We calculated the effective hole mass, elastic constant C12, minimum direct gap and elastic constant C11 of 11 crystals that contain sulfur with PBEsol, using VASP, and collected the results in the table below.

```
crystal    structure  hole mass (mₑ)  C12 (GPa)  minimum direct gap (eV)  C11 (GPa)
Be4SeS3        P-43m            0.42      62.17                    2.436      151.8
Be3CdSe3S        R3m            0.46      47.10                    2.522      124.1
AlAuS2          R-3m            0.60      38.81                    2.004      113.9
BaHfS3          P3m1            0.81      75.70                    1.629      104.5
Zn2CdSe2S      I-4m2            0.23      34.20                    1.022      103.6
GaAuS2          R-3m            0.53      39.77                    1.332       99.5
ZnHgS2           R3m            0.15      47.39                    0.354       96.7
RbLuS2          R-3m            0.48      24.50                    2.915       94.5
AlGaAg2S4      I-42m            0.41      64.87                    0.976       86.7
Mg4HgS5          R3m            0.45      51.30                    1.288       84.3
Cd3Se2S        I-4m2            0.18      34.88                    0.607       82.5
```

As a rule of thumb for this table, the larger the minimum direct gap, the larger the effective hole mass, although the trend is not strict. The trend does not hold for Be4SeS3 and GaAuS2. The minimum direct gap is 2.436 eV for Be4SeS3 and 1.332 eV for GaAuS2, while the effective hole mass is 0.42 mₑ for Be4SeS3, which is smaller than the 0.53 mₑ of GaAuS2. The effective hole mass is largest for BaHfS3 (0.81 mₑ) and smallest for ZnHgS2 (0.15 mₑ). On average, the effective hole mass is 0.29 mₑ for the 3 crystals that contain cadmium and 0.48 mₑ for all others.